This table covers 8 films that contain silicon and gives density of states near the Fermi level and work function for each. The values come from r2SCAN calculations run in the unnamed code. The geometries come from an earlier relaxation with PBE.

```
crystal         crystal structure                    film  DOS within 0.2 eV of the Fermi level (states/eV per atom)  work function (eV)
Ba3Al2Si2(010)               Immm                   7.7 Å                                                       0.64                3.21
Pd2SiGe(001)                 P2_1                  21.4 Å                                                       0.34                4.61
ZrTiSi2(100)               Pmn2_1                   7.5 Å                                                       0.53                3.70
TiSi(010)                       –  7 Å, Si at the surface                                                       0.60                3.96
NiSi(001)                    Pnma                  14.0 Å                                                       0.41                4.57
Mn2SiGe(100)                 P2_1                   4.6 Å                                                       0.52                4.33
NiPdSi2(001)               P2_1/m                  11.9 Å                                                       0.41                4.64
Co2NiSi6(100)                Immm                   7.6 Å                                                       0.50                5.10
```

At the top for density of states near the Fermi level stands Ba3Al2Si2(010), with 0.64 states/eV per atom. At the bottom stands Pd2SiGe(001), with 0.34 states/eV per atom. Where the work function is larger, the density of states near the Fermi level is mostly lower. Co2NiSi6(100) breaks the tendency. With 5.10 eV, its work function is larger than the 4.61 eV of Pd2SiGe(001). Its density of states near the Fermi level of 0.50 states/eV per atom is higher than the 0.34 states/eV per atom of Pd2SiGe(001).